### Table of electron affinity, band gap and ionisation energy for single layers

Calculated values of electron affinity, band gap and ionisation energy are tabulated for 13 single layers. The method is PBE and the program GPAW 26.7.0 with local orbitals. The geometries used here come from relaxations with PBEsol.

| crystal | electron affinity (eV) | band gap (eV) | ionisation energy (eV) |
|---|---|---|---|
| ZrHfS4 | 5.325 | 0.990 | 6.316 |
| ZrHf2S6 | 5.269 | 1.040 | 6.309 |
| ZrHf2SeS5 | 5.187 | 0.818 | 6.005 |
| TaHgSeS2 | 4.315 | 1.627 | 5.942 |
| Zr2Hf2Se3S5 | 5.262 | 0.582 | 5.844 |
| HgPSeS2 | 4.084 | 1.748 | 5.832 |
| GeSiO3 | 1.274 | 4.480 | 5.754 |
| ZrSeS | 5.173 | 0.508 | 5.682 |
| Zr2Hf2Se5S3 | 5.169 | 0.470 | 5.639 |
| TiGeO3 | 3.887 | 1.695 | 5.582 |
| ZrHf2Se6 | 5.043 | 0.333 | 5.377 |
| MgTiO3 | 1.702 | 3.449 | 5.151 |
| HgBiSeS2 | 4.182 | 0.789 | 4.971 |

Of all the entries, ZrHfS4 has the largest electron affinity, at 5.325 eV. The smallest is that of GeSiO3, at 1.274 eV. On the whole, the ionisation energy is higher where the electron affinity is larger. Compare ZrHf2Se6 with GeSiO3: the electron affinity is 5.043 eV and 1.274 eV respectively, so ZrHf2Se6 has the larger electron affinity, yet its ionisation energy is lower (5.377 eV against 5.754 eV).